For 8 crystals of space group P-4m2 we list here the densities of states near the Fermi level, which were obtained from calculations with MS2, carried out in VASP. It should be said that the structures were not relaxed in these calculations but had been relaxed beforehand with PBEsol. The mean atomic mass in the table is not a result of the calculations but follows directly from the chemical formula.

\begin{tabular}{lrr}
\hline
crystal & DOS within 0.2 eV of the Fermi level (states/eV per atom) & mean atomic mass (u) \\
\hline
V2Cu3Ir3 & 0.6 & 108.6 \\
CuAsTe2 & 0.3 & 98.4 \\
MnCoNi3Pd3 & 0.5 & 76.2 \\
Co3Ni3Cu2 & 0.7 & 60.0 \\
Co3Ni3Ru2 & 0.8 & 69.4 \\
Al2PN & 0.1 & 24.7 \\
HfNbO4 & 0.7 & 55.9 \\
Fe2Co3Ni3 & 0.5 & 58.1 \\
\hline
\end{tabular}

The highest density of states near the Fermi level in the table belongs to Co3Ni3Ru2 and the lowest to Al2PN, the two values being 0.8 states/eV per atom and 0.1 states/eV per atom. As far as this set of crystals is concerned, the mean atomic mass gives no clear indication of the density of states near the Fermi level. Among the 4 crystals that contain nickel, the density of states near the Fermi level is 0.6 states/eV per atom on average, while the remaining crystals give a mean of 0.4 states/eV per atom.